## Calculated distance to the site's neighbours and maximum gap near the Fermi level of point defects in crystals that contain germanium

Using the unnamed code with PBEsol, the distance to the site's neighbours and maximum gap near the Fermi level were calculated for 18 point defects in crystals that contain germanium, and the results are gathered in the table.

```
crystal    crystal structure                             defect  mean distance to neighbours (Å)  max. gap near the Fermi level (eV)
In2Ge2O7                C2/m                             10% Si                            1.642                                 2.1
Si2GeO6                   C2         Ga-doped, cell of 36 atoms                            1.819                                 4.5
Hf2SiGeO8              I-4m2         Ta-doped, cell of 48 atoms                            1.876                                 4.0
SiGeSnN4                  Pm                            12.5% C                            1.907                                 0.5
SiGe2SnO8               Cmm2                           12.5% Ga                            1.974                                 1.8
Ge3N4                  Fd-3m                            3.12% C                            1.981                                 1.6
GeN2                    Pa-3          F-doped, cell of 24 atoms                            2.028                                 2.0
LiGe2N3               Cmc2_1         In-doped, cell of 36 atoms                            2.092                                 2.5
CaTiGeO5                C2/c         Bi-doped, cell of 32 atoms                            2.102                                 1.4
Ga4GeO8                 C2/m                            6.25% S                            2.243                                 1.6
MgGeP2                 I-42d         Be-doped, cell of 40 atoms                            2.245                                 1.3
GeO2                  P3_121                           4.17% Se                            2.284                                 1.8
Ag2GeS3               Cmc2_1         Se-doped, cell of 48 atoms                            2.317                                 0.4
CdGeP2                 I-42d         As-doped, cell of 32 atoms                            2.408                                 0.5
Ca3GeS                  Pnma                              25% N                            2.441                                 0.7
GeS2                    Fdd2         Bi-doped, cell of 36 atoms                            2.639                                 1.5
GeSe                       –                      25% Tl, sheet                            2.864                                 0.3
GeSb2Te4                   –  Si-doped, sheet, cell of 28 atoms                            2.905                                 0.5
```

At one end of the range sits Si-doped GeSb2Te4, with a distance to the site's neighbours of 2.905 Å. At the other end is In2Ge2O7 with 10% Si, with 1.642 Å. There is a general trend for the maximum gap near the Fermi level to be smaller where the distance to the site's neighbours is larger. Still, there are departures from the trend, such as GeO2 with 4.17% Se and SiGeSnN4 with 12.5% C. Here GeO2 with 4.17% Se has the larger distance to the site's neighbours, at 2.284 Å against 1.907 Å, while its maximum gap near the Fermi level is larger, at 1.8 eV against 0.5 eV. The 4 crystals that contain silicon have a mean distance to the site's neighbours of 1.894 Å, compared with 2.299 Å for the rest.